Calculated band gaps for crystals of space group P-43m

The band gaps given here for 15 crystals of space group P-43m were obtained by calculation, using PBE as implemented in FLEUR. Structural relaxation was done beforehand with PBEsol, and the values here were calculated on those structures. Unlike the other columns, the mean atomic mass was not calculated but taken from the formula of each crystal.

| crystal | band gap (eV) | mean atomic mass (u) |
|---|---|---|
| LuPtBi | 0.0 | 193 |
| In4SbAs3 | 0.0 | 101 |
| Mg3SbAsP4 | 0.0 | 44 |
| Mg3As2P4 | 0.0 | 39 |
| Cd3HgSe4 | 0.2 | 107 |
| Si7Ge | 0.4 | 34 |
| Si5Ge3 | 0.5 | 45 |
| Cu4Br3Cl | 0.6 | 66 |
| Al3InSb4 | 0.9 | 85 |
| AlB3P4 | 0.9 | 23 |
| Zn3CdSe4 | 1.1 | 78 |
| Ga4AsP3 | 1.3 | 56 |
| HfTlCu3Se4 | 1.7 | 99 |
| Zn3CdS4 | 1.9 | 55 |
| Mg3ZnO4 | 2.8 | 25 |

For the 3 crystals in the table that contain zinc, the band gap averages 1.9 eV, while the remaining crystals average 0.5 eV. The band gap does not follow the mean atomic mass in any clear way here.

Band gaps calculated with PBE are usually smaller than measured ones.